### Crystals that contain copper: minimum optical phonon frequency and elastic constant C44 from calculation

Using UPET, the minimum optical phonon frequency and elastic constant C44 of the 15 crystals that contain copper collected in this table were computed with PET-OMat-S.

```
crystal             min. optical phonon at Γ (cm⁻¹)  C44 (GPa)
La2CoCuSb4 (P-4m2)                            33.16       22.8
Li4CuAuSb2 (R3m)                              38.13       18.4
Ti3Cu (Pm-3n)                                137.19       50.0
Cu2AgGe (Heusler)                            119.40       24.1
NiCuRhRu (F-43m)                             154.36      105.5
Co3NiCu3Hg (P-6m2)                            65.52       42.0
K4CuAs2 (R-3m)                                42.77        5.3
CsCu4As3 (P4/mmm)                             49.07       19.9
CuAsTe2 (P-4m2)                               49.87        2.0
CoNi2Cu (P4mm)                               138.30      115.9
CuAuSn2 (P-31m)                               53.48       34.6
Ni2Cu7 (P-31m)                               105.40       51.6
SrZnCuGe2 (I-4m2)                             38.40       33.6
Co3Cu3Sn2 (R-3m)                              34.42       14.9
In2Cu2Au (P3m1)                               51.37       22.9
```

In most cases, a higher elastic constant C44 goes together with a higher minimum optical phonon frequency. Compared with CuAsTe2, La2CoCuSb4 has a higher elastic constant C44 (22.8 GPa vs. 2.0 GPa) and still a lower minimum optical phonon frequency (33.16 cm⁻¹ vs. 49.87 cm⁻¹), contrary to the trend. A mean elastic constant C44 of 78.8 GPa is found for the 4 entries that contain nickel, while the remaining entries give 22.6 GPa.